**Table of formation energy and maximum zone-centre phonon frequency without LO shift for crystals of space group Cmmm**

Below you find the formation energy and maximum zone-centre phonon frequency without LO shift for 9 crystals of space group Cmmm. The numbers are calculated values. We used MACE-MPA-0 in MACE.

```
crystal,formation energy (eV/atom),"max. phonon at Γ, no LO shift (cm⁻¹)"
MnNi2Pt,-0.159,265
Ni5Si3,-0.491,420
Ti2SnPb3O9,-2.127,769
Mg3ZnO4,-2.488,534
NbAl8CuRh2,-0.332,395
LuTaO4,-3.392,787
VSi,-0.312,347
ZrRu3N4,0.071,448
FeCo5Pt6,-0.114,229
```

Of all crystals here, ZrRu3N4 has the highest formation energy: 0.071 eV/atom. LuTaO4 has the lowest formation energy: -3.392 eV/atom. In most cases a higher maximum zone-centre phonon frequency without LO shift goes with a lower formation energy. The tendency does not always hold. For ZrRu3N4 the maximum zone-centre phonon frequency without LO shift is 448 cm⁻¹, for VSi it is 347 cm⁻¹. The formation energy of ZrRu3N4 is 0.071 eV/atom, which is higher than the -0.312 eV/atom of VSi. The 3 crystals that contain oxygen have a mean formation energy of -2.669 eV/atom. For the others the mean is -0.223 eV/atom.